Here we compare 11 crystals of space group Pm in terms of their minimum direct gap and effective electron mass. The values were computed with PBE, using CP2K 2026.2. The geometries used here come from an earlier relaxation with PBEsol. Unlike the other columns, the mean atomic mass is not calculated but read off from the formula.

```
crystal     mean atomic mass (u)  minimum direct gap (eV)  electron mass (mₑ)
ZrSi4GeN8                     28                    2.676               0.733
La2LuAlO6                     58                    3.501               0.556
Si2Ge3SnN8                    36                    2.424               0.319
CdSnH2O4                      37                    1.086               0.239
MgZn7S8                       46                    2.307               0.187
MgZn7O8                       38                    1.025               0.178
MgCd3Sn2O8                    52                    0.970               0.175
AlGaSbP                       62                    0.524               0.155
ZnCd3Sn2O8                    55                    0.606               0.141
MgZn7Se8                      70                    1.432               0.109
MgZn7Te8                      94                    1.334               0.099
```

There is a general tendency for the mean atomic mass to be lower where the effective electron mass is larger. The tendency breaks down for La2LuAlO6 and MgZn7O8: La2LuAlO6 has the larger effective electron mass of the two (0.556 mₑ against 0.178 mₑ), yet its mean atomic mass (58 u) is higher than that of MgZn7O8 (38 u). Of the crystals in the table, ZrSi4GeN8 has the largest effective electron mass, at 0.733 mₑ, and MgZn7Te8 the smallest, at 0.099 mₑ.